For 17 crystals of space group P6_3/mmc, the maximum atomic spin moments were calculated with WC using FLEUR MaX-R8.1, and the results are collected below. Before these calculations, all structures had been relaxed with PBEsol. Unlike the other columns, the mean atomic mass is not computed but simply read off from the formula.

| crystal | max. spin moment of an atom (μB) | mean atomic mass (u) |
|---|---|---|
| GdCrGe3 | 6.8 | 85 |
| SmCrGe3 | 5.5 | 84 |
| NdAuPb | 3.4 | 183 |
| MnPtGe | 3.3 | 108 |
| Mn2Sn | 2.8 | 76 |
| ErMg2 | 2.4 | 72 |
| Ti2TaCrC2 | 2.4 | 59 |
| Fe3Ge | 2.1 | 60 |
| RbNiCl3 | 1.4 | 50 |
| YCrGe3 | 1.4 | 72 |
| FeSi | 1.4 | 42 |
| LaCrGe3 | 1.3 | 82 |
| Nb2MnCo3 | 1.0 | 70 |
| TiFe2 | 0.9 | 53 |
| TiCo2 | 0.4 | 55 |
| NbCo2 | 0.3 | 70 |
| Be2Fe | 0.0 | 25 |

As a rule, the mean atomic mass and the maximum atomic spin moment go up together here, though not in every case. NbCo2 does not fit this tendency. Its mean atomic mass is higher than that of FeSi (70 u against 42 u), yet its maximum atomic spin moment is smaller (0.3 μB against 1.4 μB). The 3 crystals that contain cobalt have a mean maximum atomic spin moment of 0.6 μB, the others one of 2.5 μB.